**Table of Poisson's ratio and c-axis product of resistivity and mean free path for crystals that contain platinum**

The table below lists Poisson's ratio and c-axis product of resistivity and mean free path for 8 crystals that contain platinum, calculated with PBE in VASP 6.6.1.

<table>
<tr><th>crystal</th><th>Poisson's ratio</th><th>c-axis product of resistivity and mean free path (×10⁻¹⁶ Ω m²)</th></tr>
<tr><td>AgPt (P4/mmm)</td><td>0.3794</td><td>17.672</td></tr>
<tr><td>ZrPtRuSi2 (I-4m2)</td><td>0.2930</td><td>9.479</td></tr>
<tr><td>HfPtRuSi2 (I-4m2)</td><td>0.3102</td><td>9.702</td></tr>
<tr><td>PtIr (P4/mmm)</td><td>0.3157</td><td>3.642</td></tr>
<tr><td>CoPt (P4/mmm)</td><td>0.2868</td><td>7.181</td></tr>
<tr><td>AlNiAgPt (P4mm)</td><td>0.3701</td><td>12.410</td></tr>
<tr><td>PtBi (NiAs type)</td><td>0.3726</td><td>12.120</td></tr>
<tr><td>ZrNiPtSi2 (I-4m2)</td><td>0.3376</td><td>7.941</td></tr>
</table>

In most pairs of crystals, the one with the larger c-axis product of resistivity and mean free path also has the higher Poisson's ratio. The tendency does not hold for ZrPtRuSi2 and PtIr. With c-axis product of resistivity and mean free path values of 9.479 ×10⁻¹⁶ Ω m² and 3.642 ×10⁻¹⁶ Ω m², the Poisson's ratio of ZrPtRuSi2 is lower: 0.2930 against 0.3157. HfPtRuSi2 and ZrNiPtSi2 also break the tendency. HfPtRuSi2 has the larger c-axis product of resistivity and mean free path of the two, 9.702 ×10⁻¹⁶ Ω m² against 7.941 ×10⁻¹⁶ Ω m², but its Poisson's ratio of 0.3102 is lower than the 0.3376 of ZrNiPtSi2. Mean Poisson's ratio is 0.3136 for the 3 crystals that contain silicon and 0.3449 for the rest.